## Calculated work function, surface energy and density of states near the Fermi level for films that contain platinum

We calculated work function, surface energy and density of states near the Fermi level for 8 films that contain platinum. All values come from PBEsol calculations carried out in ABINIT.

```
crystal,crystal structure,film,work function (eV),surface energy (J/m²),DOS within 0.2 eV of the Fermi level (states/eV per atom)
PtSi(100),Pnma,14.0 Å,5.1,1.76,0.30
PdPt5Ge3(010),Amm2,5.8 Å,5.1,1.64,0.54
AuPt3(001),C2/c,6.9 Å,5.9,1.63,1.59
Pt2Si3(0001),P6_3/mmc,18.0 Å,4.3,1.34,0.31
Al2Pt(111),antifluorite,3.4 Å,4.4,1.27,0.55
PtTeSe(11-20),P3m1,9.8 Å,4.8,0.96,0.29
LiMgPtSn(110),F-43m,4.5 Å,4.0,0.95,0.46
PtSn4(001),Ccce,9.6 Å,4.4,0.78,0.55
```

In work function, the table spans from LiMgPtSn(110), at 4.0 eV, up to AuPt3(001), at 5.9 eV. As a rule, though not without exceptions, the work function is larger for crystals whose surface energy is higher. The tendency does not hold for Pt2Si3(0001) and PtTeSe(11-20). Although the surface energy of Pt2Si3(0001) is higher (1.34 J/m² compared with 0.96 J/m²), its work function of 4.3 eV is smaller than the 4.8 eV of PtTeSe(11-20).